**Comparing band gaps among crystals of space group Imma**

The table below lists the calculated band gaps of 7 crystals of space group Imma, obtained with LAK in VASP. The crystal structures had been relaxed beforehand with PBEsol. Note on the columns: the mean atomic mass is derived from the formula, not from the calculations.

\begin{tabular}{lrr}
\hline
crystal & mean atomic mass (u) & band gap (eV) \\
\hline
LaAlO3 & 43 & 4.521 \\
YAlO3 & 33 & 5.143 \\
SrZrO3 & 45 & 4.341 \\
HfSnTe4 & 135 & 0.000 \\
HfSnS4 & 71 & 1.081 \\
BaPbO3 & 79 & 0.461 \\
SrTiO3 & 37 & 2.554 \\
\hline
\end{tabular}

Broadly, crystals with a larger band gap tend to have a lower mean atomic mass. Not every crystal follows this pattern. Compare LaAlO3 and SrTiO3, whose band gap values are 4.521 eV and 2.554 eV, respectively. Although the band gap of LaAlO3 is larger, its mean atomic mass (43 u) is higher than that of SrTiO3 (37 u). The band gap spans from 0.000 eV for HfSnTe4 up to 5.143 eV for YAlO3.